## Table of calculated Young's modulus and density: crystals that contain palladium

We calculate the Young's modulus and density of 10 crystals that contain palladium with MEAM, using LAMMPS, and collect the values in the table below.

```
crystal  structure  Young's modulus (GPa)  density (g/cm³)
Co3Pd         C2/m                  337.7            9.619
Co7Pd3        P3m1                  249.9            9.842
Co3Pd        P-3m1                  226.8            9.671
Ni7Pd         P2/m                  218.9            9.303
Ni4Pd         C2/m                  202.7            9.578
Ni3Pd         Pmmm                  199.5            9.732
Ni3Pd         C2/m                  196.8            9.728
Ni2Pd    CdI2 type                  191.7            9.926
Ni3Pd2        Immm                  168.0           10.219
FePd3         Pmmn                  126.7           10.926
```

Ranking the crystals by density and by Young's modulus gives broadly opposite orders, with a higher density usually meaning a lower Young's modulus. Counter to this tendency, the Young's modulus of Co7Pd3 (249.9 GPa) is higher than that of Ni4Pd (202.7 GPa), even though the density of Co7Pd3 is higher (9.842 g/cm³ vs 9.578 g/cm³).